**Crystals that contain tungsten: calculated formation energy, mean nearest-neighbour distance and density**

We compute the formation energy, mean nearest-neighbour distance and density of 8 crystals that contain tungsten with r2SCAN, using VASP, and collect the results in the table below. We obtain the mean atomic mass from the chemical formula, not from the calculations.

```
crystal          formation energy (eV/atom)  mean nearest-neighbour distance (Å)  density (g/cm³)  mean atomic mass (u)
Hf3WO8 (P2/m)                        −3.309                               2.0496            9.630                  70.6
Hf3WO8 (Immm)                        −3.290                               2.0415            9.634                  70.6
TiWO5 (Pmn2_1)                       −2.661                               1.8099            5.604                  44.5
TaWO4 (Pmn2_1)                       −2.402                               1.9828           10.364                  71.5
CrWO6 (P4cc)                         −1.822                               1.7305            5.467                  41.5
CuWO4 (P-1)                          −1.799                               1.8595            7.740                  51.9
TiWSi4 (P4/nmm)                      −0.328                               2.6068            6.938                  57.3
W2MoS9 (Cmmm)                        −0.085                               2.3317            3.767                  62.7
```

The density and the mean atomic mass follow a common trend: where the density is higher, the mean atomic mass is usually higher too. The trend does not hold for TiWO5 and W2MoS9. Although the density of TiWO5 is higher (5.604 g/cm³ against 3.767 g/cm³), its mean atomic mass is lower (44.5 u against 62.7 u). W2MoS9 contains heavier atoms than TiWO5 yet has the lower density. The reason is the space each atom occupies, 27.6 Å³ for W2MoS9 against 13.2 Å³ for TiWO5, because density is the mean atomic mass divided by this volume.